### Calculated effective electron mass and band gap of crystals of space group I-4m2

Table 1 lists the effective electron mass and band gap of 11 crystals of space group I-4m2, calculated at the r2SCAN level with VASP. The crystal structures used here had previously been relaxed with PBEsol. Only the mean atomic mass is derived from the formula, not from the calculations.

```json
[
  {"crystal": "ZrHfSi2O8", "electron mass (mₑ)": 2.1, "mean atomic mass (u)": 38, "band gap (eV)": 5.40},
  {"crystal": "ZrHfGe2O8", "electron mass (mₑ)": 0.5, "mean atomic mass (u)": 45, "band gap (eV)": 4.93},
  {"crystal": "ZrHf2SiO8", "electron mass (mₑ)": 0.6, "mean atomic mass (u)": 50, "band gap (eV)": 4.85},
  {"crystal": "RbGaH4", "electron mass (mₑ)": 0.4, "mean atomic mass (u)": 27, "band gap (eV)": 4.35},
  {"crystal": "LaYV2O8", "electron mass (mₑ)": 1.2, "mean atomic mass (u)": 38, "band gap (eV)": 3.32},
  {"crystal": "Al5SbAs4", "electron mass (mₑ)": 0.4, "mean atomic mass (u)": 56, "band gap (eV)": 1.45},
  {"crystal": "Al7SbAs6", "electron mass (mₑ)": 0.3, "mean atomic mass (u)": 54, "band gap (eV)": 1.43},
  {"crystal": "Zn2HgTe3", "electron mass (mₑ)": 0.1, "mean atomic mass (u)": 119, "band gap (eV)": 0.93},
  {"crystal": "MgHg2S3", "electron mass (mₑ)": 0.1, "mean atomic mass (u)": 87, "band gap (eV)": 0.90},
  {"crystal": "Si9Ge", "electron mass (mₑ)": 0.3, "mean atomic mass (u)": 33, "band gap (eV)": 0.71},
  {"crystal": "MgCd4O5", "electron mass (mₑ)": 0.1, "mean atomic mass (u)": 55, "band gap (eV)": 0.47}
]
```

Of all entries, ZrHfSi2O8 has the largest band gap (5.40 eV) and MgCd4O5 the smallest (0.47 eV). Crystals with a larger effective electron mass tend to have a larger band gap as well. Exceptions do occur. LaYV2O8 has a larger effective electron mass than ZrHfGe2O8 (1.2 mₑ against 0.5 mₑ), yet its band gap is smaller (3.32 eV against 4.93 eV). In Si9Ge and Zn2HgTe3 we find one more exception: Si9Ge has the larger effective electron mass (0.3 mₑ vs. 0.1 mₑ), while its band gap is smaller (0.71 eV vs. 0.93 eV). For the 3 entries that contain zirconium, the mean band gap is 5.06 eV, against 1.69 eV for the others. Not all of these crystals are necessarily accessible, since calculations of this kind do not address whether they can be made, and some exist only on paper.